**Crystals of three elements with their calculated mean nearest-neighbour distance and formation energy**

Below are 11 crystals of three elements with their mean nearest-neighbour distance and formation energy. The values come from BEEF-vdW calculations run in VASP.

| crystal | mean nearest-neighbour distance (Å) | formation energy (eV/atom) |
|---|---|---|
| ZrHf3O8 (P1) | 2.0820 | -3.57 |
| La2Si2O7 (C2/m) | 1.7854 | -3.26 |
| VGaO4 (P2/c) | 1.8286 | -2.07 |
| Lu2Y2O (P4/mmm) | 2.6201 | -1.10 |
| HfNb2C3 (P-3m1) | 2.2593 | -0.75 |
| Ti3Te5Se (R3) | 2.6882 | -0.74 |
| NbAl5Co4 (P4/mmm) | 2.5114 | -0.55 |
| Ga2Fe2S5 (P-3m1) | 2.3491 | -0.48 |
| CoPtMo2 (I4/mmm) | 2.6732 | -0.10 |
| Al2SbAs (P-6m2) | 2.7315 | -0.04 |
| Ta3SiGe4 (P-43m) | 2.4884 | 0.91 |

The mean nearest-neighbour distance ranges from 1.7854 Å for La2Si2O7 to 2.7315 Å for Al2SbAs. The mean nearest-neighbour distance mostly follows the formation energy. A higher formation energy usually comes with a larger mean nearest-neighbour distance. Compare Ta3SiGe4 with Ti3Te5Se. With 0.91 eV/atom against -0.74 eV/atom, Ta3SiGe4 has the higher formation energy. Its mean nearest-neighbour distance, however, is smaller, at 2.4884 Å against 2.6882 Å.